Using VASP at the HSEsol level, we have calculated the minimum direct gaps of 14 crystals of space group C2/m. The results are collected in the table below. The crystal structures had previously been relaxed with PBE. The mean atomic mass is not a calculated quantity but follows directly from the chemical formula.

| crystal | minimum direct gap (eV) | mean atomic mass (u) |
|---|---|---|
| Pb6Se5S | 0.8 | 139.2 |
| YSc6InN8 | 1.4 | 36.6 |
| RbKLa2Te4 | 2.4 | 114.1 |
| Li2ScBiS4 | 2.7 | 49.5 |
| NaCuO2 | 2.8 | 29.6 |
| TaVO5 | 2.9 | 44.6 |
| Sc2GaInCd2O8 | 3.3 | 44.8 |
| TiGe3O8 | 3.6 | 32.8 |
| MgV2O6 | 4.1 | 24.7 |
| ScInO3 | 4.3 | 41.6 |
| CaV2O6 | 4.4 | 26.4 |
| Si3SnO8 | 4.9 | 27.6 |
| ScGaO3 | 5.0 | 32.5 |
| MgH4Cl2O2 | 6.8 | 14.6 |

A higher mean atomic mass is, for the most part, accompanied by a smaller minimum direct gap. One exception is ScInO3 relative to NaCuO2. The mean atomic mass is 41.6 u for ScInO3 and 29.6 u for NaCuO2, but the minimum direct gap of ScInO3, 4.3 eV, is larger than the 2.8 eV of NaCuO2. A second counter-example is provided by ScGaO3 and MgV2O6, where ScGaO3 has the higher mean atomic mass (32.5 u and 24.7 u, respectively) but its minimum direct gap is larger (5.0 eV and 4.1 eV, respectively). The largest minimum direct gap in the table belongs to MgH4Cl2O2 (6.8 eV), and the smallest to Pb6Se5S (0.8 eV). Among the 10 crystals that contain oxygen, the mean minimum direct gap is 4.2 eV. The remaining crystals have a mean of 1.8 eV.